### Computed density, density of states near the Fermi level and lattice parameter a across crystals of the Cu3Au type

For 7 crystals of the Cu3Au type, the density, density of states near the Fermi level and lattice parameter a were calculated in VASP at the LAK level and are listed below.

| crystal | density (g/cm³) | DOS within 0.2 eV of the Fermi level (states/eV per atom) | a (Å) |
|---|---|---|---|
| PtRu3 | 14.27 | 1.018 | 3.87 |
| AgPt3 | 17.30 | 0.935 | 4.05 |
| InPt3 | 17.10 | 0.761 | 4.08 |
| FePt3 | 17.35 | 0.508 | 3.94 |
| GaNi3 | 8.74 | 0.464 | 3.60 |
| ScGa3 | 5.96 | 0.418 | 4.14 |
| ScAl3 | 3.04 | 0.281 | 4.10 |

The highest density of states near the Fermi level in the table belongs to PtRu3 (1.018 states/eV per atom), the lowest to ScAl3 (0.281 states/eV per atom). Crystals with a higher density of states near the Fermi level mostly have a higher density as well, though not in every case. Against the tendency, PtRu3 shows a higher density of states near the Fermi level than FePt3 (1.018 states/eV per atom vs. 0.508 states/eV per atom), while its density is lower (14.27 g/cm³ vs. 17.35 g/cm³).